**Maximum shift of a host atom and defect formation energy of platinum vacancies in crystals that contain platinum**

The table lists the maximum shift of a host atom and defect formation energy of 15 platinum vacancies in crystals that contain platinum, calculated with PET-OMat-S in UPET 0.3.1.

| crystal | crystal structure | defect | max. shift of a host atom (Å) | defect formation energy (eV) |
|---|---|---|---|---|
| NaPt2Se3 | P6_3mc | Pt vacancy (4-fold site), cell of 23 atoms | 1.40 | 1.6 |
| PtTe | R-3m | Pt vacancy, cell of 27 atoms | 0.62 | 1.2 |
| Cu2Pt | I4/mmm | Pt vacancy, cell of 26 atoms | 0.26 | 1.5 |
| PtSi | Pnma | Pt vacancy, cell of 31 atoms | 0.24 | 0.5 |
| NiPtIr2Si4 | Pm | Pt vacancy, cell of 31 atoms | 0.22 | 2.6 |
| VPt2Si3 | Pmc2_1 | Pt vacancy (next to 2 Pt, 5 Si and 3 V), cell of 23 atoms | 0.20 | 2.4 |
| TiPt8 | I4/mmm | Pt vacancy (next to 10 Pt and 2 Ti), cell of 26 atoms | 0.11 | 1.2 |
| PtTe2 | Pa-3 | Pt vacancy, cell of 23 atoms | 0.11 | 0.5 |
| PtIr | R-3m | Pt vacancy, cell of 31 atoms | 0.10 | 1.0 |
| PtRh | R-3m | Pt vacancy, cell of 31 atoms | 0.08 | 1.2 |
| PtSn2 | fluorite | Pt vacancy, cell of 23 atoms | 0.08 | 0.5 |
| Sc2MnPt9 | P4/mmm | Pt vacancy (site 4 of 4), cell of 23 atoms | 0.08 | 1.6 |
| Pd2Pt | I4/mmm | Pt vacancy, cell of 26 atoms | 0.07 | 1.2 |
| Cu5Pt | Cmmm | Pt vacancy, cell of 35 atoms | 0.07 | 1.7 |
| PdPtSi | half-Heusler | Pt vacancy, cell of 23 atoms | 0.06 | 1.8 |

The table shows no clear relation between the maximum shift of a host atom and the defect formation energy. The Pt vacancy in NaPt2Se3 tops the table in maximum shift of a host atom with 1.40 Å. The Pt vacancy in PdPtSi sits at the bottom with 0.06 Å. We treat the defects as neutral and take their energies for atoms exchanged with the pure elements.